I ran r2SCAN calculations in VASP for 11 crystals that contain gallium and collected their effective electron mass and minimum direct gap in the table below. Structural relaxation was done separately, with PBEsol, before the calculations reported here.

```
crystal     structure  electron mass (mₑ)  minimum direct gap (eV)
GaInN2             Cm               0.097                     1.12
Al2GaIn2N5        R3m               0.161                     1.14
MgGaSe2I         P2/m               0.169                     1.12
Ga5InN6          P2/m               0.221                     1.16
YAl2GaN4         P2/m               0.280                     1.91
Mg3GaInO6         R3m               0.320                     2.85
Lu2GaInO6          R3               0.324                     3.25
LaAlGa2O6          R3               0.345                     3.94
ScGaCu2O4        C2/m               0.497                     1.74
Sc2GaBN4           Pm               0.826                     2.24
Sc3Al2GaN6         Cm               1.091                     3.26
```

Crystals with a larger minimum direct gap tend to have a larger effective electron mass as well, though not in every case. An example against the trend: Mg3GaInO6 has a larger minimum direct gap than ScGaCu2O4, 2.85 eV compared with 1.74 eV, and still a smaller effective electron mass, 0.320 mₑ compared with 0.497 mₑ.